### Computed values of minimum optical phonon frequency and lattice parameter a for crystals of space group Pmmm that contain phosphorus

The following table holds calculated minimum optical phonon frequency and lattice parameter a for 7 crystals of space group Pmmm that contain phosphorus. The calculations used SevenNet-0 and were run in SevenNet. Mean atomic masses are given by the formula of each crystal and are not calculated results.

```
crystal	min. optical phonon at Γ (cm⁻¹)	a (Å)	mean atomic mass (u)
Nb4P3C	-196.36	3.39	60
AlGaPt10P2	29.31	3.95	151
Ti2Pb2P3F3	36.82	3.97	66
LiLaGeP2	-105.55	4.08	56
LiLaSnP2	-74.05	4.08	65
Ag3Hg3P2	-78.80	4.17	123
K3Ag3P2	-100.47	4.38	63
```

Of the crystals in the table, Ti2Pb2P3F3 has the highest minimum optical phonon frequency, 36.82 cm⁻¹, and Nb4P3C the lowest minimum optical phonon frequency, -196.36 cm⁻¹. Crystals with a higher mean atomic mass tend to have a higher minimum optical phonon frequency as well, though not without exception. Nb4P3C and LiLaGeP2 depart from this pattern. The mean atomic mass is higher for Nb4P3C (60 u) than for LiLaGeP2 (56 u), yet the minimum optical phonon frequency of Nb4P3C, at -196.36 cm⁻¹, is lower than the -105.55 cm⁻¹ found for LiLaGeP2. For Ti2Pb2P3F3 and LiLaSnP2, the mean atomic mass is almost the same (66 u and 65 u), while the minimum optical phonon frequency is 36.82 cm⁻¹ for the first and -74.05 cm⁻¹ for the second.

The table follows the usual convention of reporting imaginary phonon frequencies as negative values. Any such value indicates that the structure is unstable in the form considered. The calculations say nothing about whether each of these crystals can be made. Some of them have so far existed only on paper.